**Calculated elastic constant C11, formation energy and bulk modulus of crystals that contain selenium**

This section collects the elastic constant C11, formation energy and bulk modulus of 10 crystals that contain selenium. Every value was obtained from PET-OMAD-S calculations carried out in UPET 0.3.1.

<table>
<tr><th>crystal</th><th>structure</th><th>C11 (GPa)</th><th>formation energy (eV/atom)</th><th>bulk modulus (GPa)</th></tr>
<tr><td>ScSe</td><td>rock salt</td><td>229.19</td><td>−1.70</td><td>95.6</td></tr>
<tr><td>SrCu2Se2</td><td>I4/mmm</td><td>117.05</td><td>−0.84</td><td>62.4</td></tr>
<tr><td>Mg2HfGeSe6</td><td>R3</td><td>98.05</td><td>−0.86</td><td>60.7</td></tr>
<tr><td>BaCu2Se2</td><td>I4/mmm</td><td>107.03</td><td>−0.88</td><td>59.6</td></tr>
<tr><td>Cd5Se4S</td><td>R3m</td><td>77.18</td><td>−0.57</td><td>52.6</td></tr>
<tr><td>Pb5SeS4</td><td>I4/mmm</td><td>85.16</td><td>−0.54</td><td>52.6</td></tr>
<tr><td>Zn2HgTe2Se</td><td>P3m1</td><td>79.28</td><td>−0.35</td><td>48.8</td></tr>
<tr><td>NaGaSe2</td><td>R-3m</td><td>87.27</td><td>−0.73</td><td>45.9</td></tr>
<tr><td>GeSnTeSe</td><td>R3m</td><td>80.19</td><td>−0.26</td><td>39.8</td></tr>
<tr><td>Ge4PbTe2Se3</td><td>R3m</td><td>84.27</td><td>−0.22</td><td>39.0</td></tr>
</table>

The two ends of the range in formation energy are marked by Ge4PbTe2Se3, with −0.22 eV/atom, and by ScSe, with −1.70 eV/atom. On the whole, the bulk modulus runs against the formation energy, with crystals of higher formation energy mostly showing a lower bulk modulus. Comparing SrCu2Se2 with BaCu2Se2 shows a departure from the tendency: SrCu2Se2 has the higher formation energy (−0.84 eV/atom versus −0.88 eV/atom) but the higher bulk modulus (62.4 GPa versus 59.6 GPa). Averaged over the 3 crystals that contain tellurium, the formation energy is −0.28 eV/atom, compared with −0.87 eV/atom for the others.